Listed here are 14 films that contain magnesium together with their ionisation energy, electron affinity and minimum direct gap. The values were computed with PBE in SIESTA 5.4.2. The structures used were those relaxed previously with PBEsol, a separate method.

```
crystal            crystal structure    film  ionisation energy (eV)  electron affinity (eV)  minimum direct gap (eV)
Mg2ZnO3(10-10)                 P-3m1   5.2 Å                    5.53                    4.12                    1.420
MgAlInO4(11-20)                  R3m   4.9 Å                    5.49                    3.75                    1.735
Mg2Zn2CdS5(11-20)                R3m   3.9 Å                    6.05                    3.23                    2.867
MgHg2Te2S(100)                  Imm2   6.7 Å                    4.88                    3.94                    0.938
MgZn4O5(100)                     I-4  14.4 Å                    5.77                    4.53                    1.287
NaMgF3(100)                     Pnma   5.5 Å                    7.54                    1.57                    5.966
MgHgTeSe(11-20)                  R3m  11.1 Å                    5.36                    4.09                    1.268
Mg4GaBi(11-20)                  R-3m   4.7 Å                    3.34                    3.04                    0.375
CaMgO2(10-10)                   R-3m   4.6 Å                    3.05                    1.14                    2.070
Mg3ZnO4(110)                  P4/mmm   4.2 Å                    4.71                    2.08                    3.045
Sr2MgB2S6(100)                  C2/m   9.7 Å                    4.02                    2.41                    1.605
Mg2ZnCdO4(110)                  P4mm  11.0 Å                    4.49                    3.31                    1.893
MgScGaO4(11-20)                  R3m   8.2 Å                    5.50                    2.39                    3.138
MgSiN2(100)                   Pna2_1   7.9 Å                    4.61                    2.36                    2.326
```

As a tendency, the crystals whose minimum direct gap is larger show a smaller electron affinity. Mg2ZnO3(10-10) and Mg4GaBi(11-20) do not follow the tendency. The minimum direct gap is 1.420 eV for Mg2ZnO3(10-10) and 0.375 eV for Mg4GaBi(11-20), so larger for Mg2ZnO3(10-10), while the electron affinity of Mg2ZnO3(10-10) (4.12 eV) is larger than that of Mg4GaBi(11-20) (3.04 eV). Among these crystals the minimum direct gap is largest for NaMgF3(100) (5.966 eV) and smallest for Mg4GaBi(11-20) (0.375 eV).